Crystals with the wurtzite structure and their lattice parameter c, mean nearest-neighbour distance and density

This page gathers lattice parameter c, mean nearest-neighbour distance and density for 9 crystals with the wurtzite structure. None of these numbers are measured. They come from r2SCAN calculations run in GPAW. The mean atomic mass in the table is not a calculated result. It follows directly from the formula.

| crystal | c (Å) | mean nearest-neighbour distance (Å) | density (g/cm³) | mean atomic mass (u) |
|---|---|---|---|---|
| HfS | 8.093 | 2.469 | 8.40 | 105.3 |
| ZrS | 7.992 | 2.482 | 4.70 | 61.6 |
| GePb | 7.337 | 2.733 | 7.36 | 139.9 |
| AgBr | 7.130 | 2.706 | 5.09 | 93.9 |
| PtS | 6.822 | 2.322 | 9.99 | 113.6 |
| CuCl | 6.298 | 2.307 | 4.23 | 49.5 |
| TaN | 6.079 | 1.964 | 12.50 | 97.5 |
| InN | 5.721 | 2.160 | 6.87 | 64.4 |
| CuH | 4.554 | 1.729 | 6.73 | 32.3 |

The lattice parameter c ranges from 4.554 Å for CuH up to 8.093 Å for HfS. Crystals with a larger mean nearest-neighbour distance tend to have a larger lattice parameter c as well, though not in every case.

Not every pair follows this. For GePb the mean nearest-neighbour distance is 2.733 Å and the lattice parameter c is 7.337 Å. For HfS they are 2.469 Å and 8.093 Å. So the larger mean nearest-neighbour distance here comes with the smaller lattice parameter c. Taking only the 3 crystals that contain sulfur, the mean lattice parameter c comes to 7.636 Å. The rest of the table gives 6.186 Å.